The density and mean nearest-neighbour distance of crystals of space group P6_3mc

VASP was used with PBE to calculate the density and mean nearest-neighbour distance of 13 crystals of space group P6_3mc. The table gives the results. The mean atomic mass comes from the formula alone. No calculation is needed for it.

```
crystal    density (g/cm³)  mean nearest-neighbour distance (Å)  mean atomic mass (u)
ZrSiC2               4.407                                1.963                    36
HgZnTe2              6.534                                2.731                   130
SnSiO4               2.559                                1.671                    35
TiCrAlC              4.655                                2.181                    35
ZrHfVRe3            14.188                                2.755                   147
AgSnN                7.865                                2.374                    80
ZnCdO2               5.958                                2.050                    52
HfTaAlC             10.713                                2.381                   100
Ti2TaSiC2            7.389                                2.235                    55
GaAl3N4              3.932                                1.910                    26
MgS                  2.030                                2.463                    28
La7Ni3               6.650                                2.881                   115
NbTlSn2              9.152                                3.081                   134
```

In mean nearest-neighbour distance, NbTlSn2 leads the table with 3.081 Å. SnSiO4 comes last with 1.671 Å. In most pairs of crystals, the one with the higher mean atomic mass also has the larger mean nearest-neighbour distance. ZnCdO2 and MgS break the tendency. With 52 u, the mean atomic mass of ZnCdO2 is higher than the 28 u of MgS. Its mean nearest-neighbour distance, 2.050 Å, is smaller than the 2.463 Å of MgS.